In SIESTA, with optB88-vdW, the maximum atomic spin moment and density were calculated for 9 crystals that contain vanadium, and the table reports the results.

| crystal | max. spin moment of an atom (μB) | density (g/cm³) |
|---|---|---|
| VBr3 (R-3) | 1.986 | 4.5 |
| MgV2ZnF10 (C2) | 1.841 | 3.6 |
| Zr5VN6 (C2/m) | 1.728 | 6.9 |
| TaNbV2O8 (C2/m) | 1.635 | 6.3 |
| V2AgSbO6 (R3) | 1.283 | 5.5 |
| VMoSe4 (P-6m2) | 1.045 | 6.0 |
| VCrSe2S2 (P3m1) | 0.942 | 4.8 |
| VMoS4 (P-6m2) | 0.772 | 4.2 |
| Ba3VRhO7 (I4mm) | 0.000 | 6.5 |

Across this set, the maximum atomic spin moment does not follow the density in any clear way.